Computed values of minimum direct gaps in crystals that contain silicon

The workflow computed minimum direct gaps for 9 crystals that contain silicon. It used G0W0@PBEsol as the method and VASP 6.6.1 as the program. The results are collected in the following table. The crystal structures were relaxed beforehand with LDA. The mean atomic mass is fixed by the composition. The calculations play no part in it.

```
crystal             mean atomic mass (u)  minimum direct gap (eV)
SiO2 (P3_121)                       20.0                    9.336
MgZnSi2O6 (R3)                      24.2                    7.643
HfSiO4 (I-4m2)                      45.1                    6.234
SiC (P6_3mc)                        20.0                    4.358
ZrSiO4 (Pmmn)                       30.6                    4.003
SiGeSe2S2 (C2)                      53.8                    2.917
SiGe (R-3m)                         50.4                    1.567
Si2Ge3Sn (Imm2)                     65.5                    0.971
RuSi (zinc blende)                  64.6                    0.764
```

The largest minimum direct gap in the table is that of SiO2, 9.336 eV. The smallest is that of RuSi, 0.764 eV. Crystals with a higher mean atomic mass mostly have a smaller minimum direct gap.

MgZnSi2O6 and SiC are an example of an exception. Although the mean atomic mass of MgZnSi2O6 is higher, at 24.2 u against 20.0 u, its minimum direct gap is larger, at 7.643 eV against 4.358 eV. The mean minimum direct gap is 6.804 eV for the 4 crystals that contain oxygen and 2.115 eV for all others.